# The density and mean nearest-neighbour distance of crystals of space group P4mm that contain cobalt

Calculated values of the density and mean nearest-neighbour distance are given below for 15 crystals of space group P4mm that contain cobalt. They were obtained with SevenNet-l3i5, using SevenNet. Unlike the other quantities, the mean atomic mass follows from the formula and is not a calculated result.

| crystal | density (g/cm³) | mean nearest-neighbour distance (Å) | mean atomic mass (u) |
|---|---|---|---|
| ScTaFeCo | 9.5 | 2.6256 | 85 |
| MnAlCoNi | 7.1 | 2.4368 | 50 |
| Co3Ni3Sb2 | 9.7 | 2.6166 | 75 |
| Al5Co2NiCu2 | 5.8 | 2.4987 | 44 |
| AlGaCoPd | 8.1 | 2.5314 | 66 |
| CoNiPd2Si4 | 7.1 | 2.4023 | 55 |
| MnFeCo3Ni3 | 8.8 | 2.4558 | 58 |
| Co2PdPt | 12.8 | 2.6611 | 105 |
| MnCoNi3Pt3 | 13.6 | 2.5700 | 109 |
| Mn3GaCo3Sn | 8.8 | 2.4385 | 66 |
| MnCoPt6 | 17.8 | 2.7588 | 161 |
| TiVMnCo | 7.1 | 2.5016 | 53 |
| Co8Sb3As | 9.1 | 2.4482 | 76 |
| Co3Cu3Pt2 | 12.7 | 2.5438 | 95 |
| Co2Cu2SbAs | 8.5 | 2.4544 | 74 |

In general, a higher mean atomic mass is accompanied by a higher density, although the relation is not strict. An exception is provided by AlGaCoPd and MnFeCo3Ni3. The mean atomic mass is higher for AlGaCoPd, at 66 u compared with 58 u, yet the density of AlGaCoPd is lower, at 8.1 g/cm³ compared with 8.8 g/cm³. Since density is the mean atomic mass divided by the volume per atom, the heavier atoms of AlGaCoPd are outweighed by the space they occupy. The volume per atom is 13.405 Å³ for AlGaCoPd and 10.933 Å³ for MnFeCo3Ni3, and this difference accounts for the lower density of AlGaCoPd. When the 4 crystals that contain platinum are taken separately, their densities average 14.2 g/cm³. The other crystals average 8.1 g/cm³. The values of the density extend from 5.8 g/cm³, obtained for Al5Co2NiCu2, up to 17.8 g/cm³, obtained for MnCoPt6.